### Calculated maximum atomic spin moment and substitution energy of bismuth-doped crystals

Here we summarize PBEsol calculations in CP2K 2026.2 of the maximum atomic spin moment and substitution energy for 6 bismuth-doped crystals.

| crystal | crystal structure | defect | max. spin moment of an atom (μB) | substitution energy (eV) |
|---|---|---|---|---|
| KLuS2 | C2/m | Bi-doped, −1.5% biaxial strain in the (10-10) plane, cell of 36 atoms | 0.60 | 4.866 |
| Cs4CdAsP | R3m | Bi-doped, cell of 28 atoms | 0.35 | 0.624 |
| Y2Si2O7 | C2/m | Bi-doped, cell of 33 atoms | 0.33 | 7.997 |
| TiSiO4 | F-43m | Bi-doped, cell of 24 atoms | 0.28 | 7.287 |
| MgTiB2O6 | R-3 | Bi-doped, cell of 40 atoms | 0.26 | 7.664 |
| ZnCdSn2O6 | R3 | Bi-doped, cell of 40 atoms | 0.20 | 2.398 |

Sorting the crystals by maximum atomic spin moment does not put them in any recognizable order of substitution energy. In this table, Bi-doped Y2Si2O7 has the highest substitution energy, at 7.997 eV, and Bi-doped Cs4CdAsP the lowest, at 0.624 eV.

The defects are neutral, and their energies are for atoms exchanged with the pure elements.